## Oxygen vacancies: outward shift of the neighbours, maximum shift of a host atom and defect formation energy

The 10 oxygen vacancies in this table are compared by outward shift of the neighbours, maximum shift of a host atom and defect formation energy. The calculations used SevenNet-0 and were run in SevenNet 0.13.0.

```
crystal,crystal structure,defect,mean outward shift of neighbours (Å),max. shift of a host atom (Å),defect formation energy (eV)
Zr3SiO8,Cmmm,"O vacancy (next to 3 Zr), cell of 23 atoms",0.02,0.1,5.6
Mg2ZnO3,P-3m1,"O vacancy (next to 3 Mg and 3 Zn), cell of 23 atoms",-0.02,0.1,5.7
YTaO4,P2/c,"O vacancy (4-fold site), cell of 23 atoms",-0.02,0.1,6.8
Zr3HfO8,Amm2,"O vacancy (site 4 of 6), cell of 23 atoms",-0.05,0.2,6.1
ZrHfO4,P-4m2,"O vacancy (site 2 of 2), −0.75% biaxial strain in the (001) plane, cell of 23 atoms",-0.06,0.2,6.2
MgAl2O4,Imma,"O vacancy (next to 3 Al and 1 Mg), cell of 27 atoms",-0.05,0.2,7.9
SiSn3O8,Cmmm,"O vacancy (next to 3 Sn), cell of 23 atoms",-0.16,0.4,4.4
HfTi3O8,Pm,"O vacancy (site 6 of 8), cell of 23 atoms",0.11,0.4,6.3
MgScGaO4,R3m,"O vacancy (next to 1 Ga and 3 Sc), cell of 27 atoms",-0.14,0.9,5.2
TaNb2BiO10,Amm2,"O vacancy (site 3 of 6), cell of 27 atoms",0.02,2.6,-1.1
```

Of the crystals listed, the O vacancy in HfTi3O8 has the largest outward shift of the neighbours, 0.11 Å, and the O vacancy in SiSn3O8 has the smallest, −0.16 Å. The table shows no clear relation between outward shift of the neighbours and maximum shift of a host atom.

The defects carry no charge, and the atoms added or removed are exchanged with the pure elements.